## A table of bulk modulus, minimum optical phonon frequency and Young's modulus for crystals of three elements

Here we look at 15 crystals of three elements. Their bulk modulus, minimum optical phonon frequency and Young's modulus were calculated with PET-OMat-S, using UPET 0.3.1, and are given in the table.

\begin{tabular}{lrrr}
\hline
crystal & bulk modulus (GPa) & min. optical phonon at Γ (cm⁻¹) & Young's modulus (GPa) \\
\hline
In3Au2Sb (R3m) & 52.7 & 22.10 & 22.17 \\
CdNiSb4 (P2\_1/c) & 64.2 & 16.99 & 47.41 \\
Ge2SnPb (Cm) & 39.9 & 23.74 & 54.75 \\
HoRu2Sn2 (I4/mmm) & 108.7 & -35.04 & 62.78 \\
Ni2RuGe6 (P-3m1) & 112.4 & 53.76 & 73.65 \\
ZnCN2 (R-3m) & 100.1 & 154.41 & 85.67 \\
SrPt2O6 (P-31m) & 89.5 & 111.84 & 90.79 \\
LaGdH6 (R-3m) & 76.5 & 51.80 & 91.74 \\
MnFePd2 (I-4m2) & 120.4 & 142.76 & 119.56 \\
ZrCoH2 (Cmmm) & 153.1 & -469.93 & 177.19 \\
MnCoNi2 (C2/m) & 135.2 & 117.16 & 186.84 \\
FeCo3Ni (Cm) & 170.2 & 133.74 & 199.38 \\
Hf2SiN4 (Imma) & 206.9 & -156.54 & 236.43 \\
HfTa3Si4 (Pm) & 189.8 & 111.56 & 240.44 \\
HfTiB2 (Pmc2\_1) & 192.3 & 136.62 & 374.31 \\
\hline
\end{tabular}

Crystals with a higher Young's modulus mostly also have a higher bulk modulus. One case that goes against this is LaGdH6 compared with HoRu2Sn2. With a Young's modulus of 91.74 GPa against 62.78 GPa, LaGdH6 has the higher Young's modulus, but its bulk modulus of 76.5 GPa is lower than the 108.7 GPa of HoRu2Sn2. HfTiB2 comes out with the highest Young's modulus in the table, 374.31 GPa, while In3Au2Sb has the lowest, 22.17 GPa. The phonon table uses negative numbers for imaginary frequencies. Where one of these shows up, the structure is not stable in this form.